The values in the table were not taken from experiment but calculated with r2SCAN+rVV10 in the unnamed code: they gave the band gaps of 12 crystals that contain bromine. Unlike the other columns, the mean atomic mass was not calculated but taken from the chemical formula.

```
crystal                     mean atomic mass (u)  band gap (eV)
SnBr4 (P2_1/c)                             87.67           2.90
NiBr2 (R-3m)                               72.83           1.66
CsPbBr3 (cubic perovskite)                115.96           1.88
CsPbBr3 (Pnma)                            115.96           3.25
HgBr (I4/mmm)                             140.25           2.18
ZrBr3 (P6_3/mcm)                           82.73           0.00
RbBr (zinc blende)                         82.69           4.53
NaBr (rock salt)                           51.45           4.99
CrBr2 (C2/m)                               70.60           0.77
Ba2CuO2Br (R-3m)                           75.02           2.49
BeBr2 (Ibam)                               56.27           5.85
CdBr2 (P6_3mc)                             90.74           3.45
```

We found no clear connection between mean atomic mass and band gap among these crystals. In this set, the band gap ranged from 0.00 eV for ZrBr3 to 5.85 eV for BeBr2. For ZrBr3 and RbBr, the mean atomic mass hardly differed (82.73 u against 82.69 u), yet the band gap was 0.00 eV for the first and 4.53 eV for the second.